Below, 8 films with (110) faces are listed together with their mean nearest-neighbour distance and surface energy. All values were obtained from calculations with MACE-MPA-0 in MACE.

| crystal | crystal structure | film | mean nearest-neighbour distance (Å) | surface energy (J/m²) |
|---|---|---|---|---|
| TaW(110) | CsCl type | 9.2 Å | 2.762 | 2.96 |
| NbAlRu2(110) | P4/mmm | 11.0 Å | 2.644 | 2.13 |
| Ga2RhRu(110) | Heusler | 4.2 Å | 2.617 | 1.60 |
| ZrTiCu2(110) | P4/mmm | 8.9 Å | 2.600 | 1.49 |
| TiSiO4(110) | I4_1md | 6.6 Å | 1.770 | 0.74 |
| GaCuSe2(110) | I-42d | 17.7 Å | 2.418 | 0.37 |
| Na2CdSi(110) | F-43m | 7.4 Å | 2.912 | 0.35 |
| TlAs(110) | zinc blende | 13.5 Å | 2.693 | 0.26 |

The largest mean nearest-neighbour distance in the table is found for Na2CdSi(110) (2.912 Å), the smallest for TiSiO4(110) (1.770 Å). Within this set, the mean nearest-neighbour distance gives no clear indication of the surface energy.